The table holds calculated net spin moments per atom. It covers 13 crystals that contain cobalt. The method is PBEsol, and the program is SIESTA. Before these calculations, all structures had been relaxed with PBE. The mean atomic mass is derived from the formula, not from the calculations.

| crystal | structure | net moment per atom (μB) | mean atomic mass (u) |
|---|---|---|---|
| Co2Ni3Cu | Cm | 0.9 | 60 |
| TaNb3Co8 | R3m | 0.1 | 78 |
| InFe2Co4Sb | R-3m | 1.4 | 73 |
| TiAl2Co2W | P-4m2 | 0.0 | 67 |
| Fe2CoNi2 | Imm2 | 1.6 | 58 |
| Co2Ni2CuPd3 | Pmm2 | 0.7 | 77 |
| CoNiPd2 | Pmm2 | 0.8 | 83 |
| Na2CrCoO4 | P-3m1 | 0.4 | 28 |
| FeCoAgPb | F-43m | 1.1 | 107 |
| CoRu | R-3m | 0.0 | 80 |
| InFeCo4NiSb | R3m | 1.0 | 73 |
| CoCu6Ag | P4/mmm | 0.1 | 69 |
| ScHfCo2 | Heusler | 0.2 | 85 |

The 4 crystals that contain iron have a mean net spin moment per atom of 1.3 μB. The others have a mean of 0.4 μB. The mean atomic mass does not follow the net spin moment per atom in any clear way here.